For a first look at crystals of space group P4/mmm, the table shows the elastic constant C11 and elastic constant C44 of 9 of them, as calculated with MACE-MPA-0 in MACE.

| crystal | C11 (GPa) | C44 (GPa) |
|---|---|---|
| BaCa2PbSe | 61 | 6.6 |
| Sc2PI3 | 78 | 16.1 |
| EuZrSO2 | 258 | 23.3 |
| Al4CoPt | 257 | 49.2 |
| TiTa2Ru3 | 363 | 56.9 |
| Co6PtRuC2 | 437 | 84.2 |
| TiAl2Ag | 189 | 91.9 |
| TiAl2Ru3 | 386 | 107.1 |
| MnCo2Ni2Pt2Ru | 314 | 123.1 |

Crystals with a higher elastic constant C11 mostly have a higher elastic constant C44 as well. The trend is not followed by Co6PtRuC2 and MnCo2Ni2Pt2Ru. The elastic constant C11 of Co6PtRuC2 is higher (437 GPa, against 314 GPa for MnCo2Ni2Pt2Ru), while the elastic constant C44 of Co6PtRuC2, at 84.2 GPa, is lower than the 123.1 GPa of MnCo2Ni2Pt2Ru.